Crystals of space group P4/mmm that contain oxygen: mean nearest-neighbour distance and lattice parameter c

For 13 crystals of space group P4/mmm that contain oxygen, the table gives the mean nearest-neighbour distance and lattice parameter c as calculated with mBEEF in VASP 6.6.1. Calculations of this kind do not show whether all of these crystals can be made, and some exist only on paper.

<table>
<tr><th>crystal</th><th>mean nearest-neighbour distance (Å)</th><th>c (Å)</th></tr>
<tr><td>LaLu2YO6</td><td>2.2679</td><td>8.39</td></tr>
<tr><td>LaYIn2O6</td><td>2.2231</td><td>8.24</td></tr>
<tr><td>BaTa2PbO6</td><td>2.2018</td><td>8.16</td></tr>
<tr><td>BaSrTa2O6</td><td>2.1886</td><td>8.12</td></tr>
<tr><td>LaYSc2O6</td><td>2.1758</td><td>8.07</td></tr>
<tr><td>BaCaTa2O6</td><td>2.1699</td><td>8.07</td></tr>
<tr><td>Ba2TaFeO6</td><td>2.1465</td><td>8.38</td></tr>
<tr><td>TaFePb2O6</td><td>2.1190</td><td>8.12</td></tr>
<tr><td>Sr2TaFeO6</td><td>2.1078</td><td>8.13</td></tr>
<tr><td>Ca2TaFeO6</td><td>2.0773</td><td>8.00</td></tr>
<tr><td>LaYAl2O6</td><td>2.0101</td><td>7.47</td></tr>
<tr><td>BaAl2SnO6</td><td>2.0023</td><td>7.38</td></tr>
<tr><td>SrAl2SnO6</td><td>1.9856</td><td>7.31</td></tr>
</table>

- A larger mean nearest-neighbour distance tends to go with a larger lattice parameter c.
- Compare LaYSc2O6 and Sr2TaFeO6: the mean nearest-neighbour distance of LaYSc2O6 is larger (2.1758 Å against 2.1078 Å), but its lattice parameter c is smaller (8.07 Å against 8.13 Å).
- BaSrTa2O6 also deviates. Its mean nearest-neighbour distance of 2.1886 Å is larger than the 2.1465 Å of Ba2TaFeO6, but its lattice parameter c of 8.12 Å is smaller than the 8.38 Å of Ba2TaFeO6.
- With one element replaced by the next in its group, the lattice parameter c goes up each time: Ca2TaFeO6 8.00 Å, Sr2TaFeO6 8.13 Å, Ba2TaFeO6 8.38 Å.
- Averaged over the 3 crystals that contain aluminium, the lattice parameter c is 7.39 Å. For the others it is 8.17 Å.
- At 8.39 Å, the lattice parameter c of LaLu2YO6 is the largest in the table. At 7.31 Å, that of SrAl2SnO6 is the smallest.